Calculated values of density, volume per atom and formation energy, crystals of two elements

The following 6 crystals of two elements were calculated with MACE-MPA-0 in MACE. The table gives their density, volume per atom and formation energy.

```
crystal           density (g/cm³)  volume per atom (Å³)  formation energy (eV/atom)
ZrTa (R-3m)                 11.05                20.446                      0.2509
PrMg3 (Fm-3m)                3.49                25.412                     −0.1199
ZnNi (R-3m)                  8.45                12.193                     −0.1413
FeB4 (Pnnm)                  4.67                 7.039                     −0.2028
Co2Si (P-62m)                7.26                11.133                     −0.3500
AlNi (CsCl type)             5.93                12.002                     −0.6593
```

In general, a higher formation energy goes with a larger volume per atom in this table. One exception is FeB4 compared with AlNi. Its formation energy of −0.2028 eV/atom exceeds the −0.6593 eV/atom of AlNi, while its volume per atom of 7.039 Å³ is smaller than the 12.002 Å³ of AlNi. At 0.2509 eV/atom, the formation energy of ZrTa is the highest in the set. The formation energy of AlNi, −0.6593 eV/atom, is the lowest.